# Formation energy, density and volume per atom of crystals of space group R-3m that contain molybdenum

PBEsol calculations in VASP supply the formation energy, density and volume per atom for the 9 crystals of space group R-3m that contain molybdenum of this table. No calculation is needed for the mean atomic mass, which the formula fixes.

\begin{tabular}{lrrrr}
\hline
crystal & formation energy (eV/atom) & density (g/cm³) & volume per atom (Å³) & mean atomic mass (u) \\
\hline
Zr3Mo2N5 & -1.30 & 8.1 & 10.969 & 54 \\
MoSiN2 & -0.50 & 7.2 & 8.804 & 38 \\
Ti3Mo2N5 & -1.32 & 7.1 & 9.509 & 41 \\
AlMoN2 & -0.93 & 7.0 & 8.991 & 38 \\
Al2Mo5 & -0.08 & 8.3 & 15.181 & 76 \\
Ta4CoRuMo2 & -0.24 & 14.4 & 15.527 & 134 \\
Zr3Mo2 & -0.03 & 8.1 & 18.994 & 93 \\
Hf3Mo2N5 & -1.32 & 12.3 & 10.736 & 80 \\
Ta2Co9Mo & -0.22 & 12.0 & 11.360 & 82 \\
\hline
\end{tabular}

- Zr3Mo2 has the largest volume per atom in the table (18.994 Å³). The smallest belongs to MoSiN2 (8.804 Å³).
- Crystals with a higher mean atomic mass tend to have a larger volume per atom, though not in every case.
- One exception is Ta4CoRuMo2. It has a higher mean atomic mass than Zr3Mo2, 134 u against 93 u, but a smaller volume per atom, 15.527 Å³ against 18.994 Å³.